Here we compare 17 nitrogen vacancies. For each one the table gives the maximum shift of a host atom and density of states near the Fermi level. The values come from PBEsol calculations in VASP.

| crystal | crystal structure | defect | max. shift of a host atom (Å) | DOS within 0.4 eV of the Fermi level (states/eV per atom) |
|---|---|---|---|---|
| Al4PN3 | Amm2 | N vacancy (site 1 of 2), cell of 31 atoms | 0.19 | 0.13 |
| HfMoN2 | P-6m2 | N vacancy (next to 2 Hf and 3 Mo), cell of 31 atoms | 0.11 | 0.46 |
| Ti4C3N | Pm-3m | N vacancy, cell of 31 atoms | 0.10 | 0.27 |
| ZrNbCN | P4/mmm | N vacancy, cell of 31 atoms | 0.09 | 0.37 |
| ZrHfTiN3 | P3m1 | N vacancy (next to 3 Hf and 3 Ti), cell of 23 atoms | 0.08 | 0.38 |
| Hf4BN3 | Pm-3m | N vacancy, cell of 31 atoms | 0.08 | 0.27 |
| HfTi3N4 | P4/mmm | N vacancy (next to 1 Hf and 5 Ti), cell of 31 atoms | 0.08 | 0.41 |
| Hf5CN4 | I4/m | N vacancy, cell of 29 atoms | 0.07 | 0.29 |
| ZrHf4CN4 | R3m | N vacancy (site 3 of 4), cell of 29 atoms | 0.06 | 0.29 |
| HfTiN2 | P4/mmm | N vacancy (next to 4 Hf and 2 Ti), cell of 31 atoms | 0.06 | 0.41 |
| ZrHf2CN2 | P-3m1 | N vacancy, cell of 23 atoms | 0.05 | 0.27 |
| TaNbN2 | P-3m1 | N vacancy, cell of 35 atoms | 0.05 | 0.37 |
| ZrHf6InN8 | Fm-3m | N vacancy (next to 6 Hf), cell of 31 atoms | 0.04 | 0.31 |
| WN | P6_3/mmc | N vacancy, cell of 31 atoms | 0.04 | 0.36 |
| W2MoN3 | P-6m2 | N vacancy (next to 6 W), cell of 23 atoms | 0.04 | 0.49 |
| WMo3N4 | P-6m2 | N vacancy (next to 3 Mo and 3 W), cell of 31 atoms | 0.03 | 0.41 |
| Ta5NbN6 | Pmm2 | N vacancy (site 3 of 4), cell of 23 atoms | 0.02 | 0.26 |

We find no clear link between the maximum shift of a host atom and the density of states near the Fermi level in these crystals. The maximum shift of a host atom ranges from 0.02 Å for the N vacancy in Ta5NbN6 to 0.19 Å for the N vacancy in Al4PN3. Group the crystals. Those that contain tungsten (3 of them) average 0.04 Å in maximum shift of a host atom. The remaining ones average 0.08 Å.